We calculated the density and volume per atom of 9 crystals that contain magnesium with PET-OMAD-S+D3(BJ) in UPET. The table gives the values. Unlike the other columns, the mean atomic mass did not come from the calculations. It followed directly from the formula.

| crystal | density (g/cm³) | volume per atom (Å³) | mean atomic mass (u) |
|---|---|---|---|
| Mg2Al3InO8 (Cm) | 4.288 | 10.3 | 26.6 |
| Mg2SiSnN4 (Pm) | 4.329 | 12.1 | 31.4 |
| MgZn2O3 (P3m1) | 4.838 | 11.6 | 33.8 |
| Mg6P3Br2Cl (R32) | 2.647 | 22.7 | 36.2 |
| Mg3CdS4 (Amm2) | 2.795 | 23.3 | 39.2 |
| Mg4AsBr4Cl (P-6) | 3.328 | 26.3 | 52.7 |
| MgZnHgS3 (P3m1) | 4.953 | 21.6 | 64.4 |
| CaMg2Sb2 (P-3m1) | 4.191 | 26.3 | 66.4 |
| Mg2Cd3Hg3Se8 (P222) | 6.236 | 27.0 | 101.2 |

The density did not follow the mean atomic mass in any clear way across these crystals. Mg2Cd3Hg3Se8 gave the highest density of all the crystals listed (6.236 g/cm³), and Mg6P3Br2Cl gave the lowest density (2.647 g/cm³).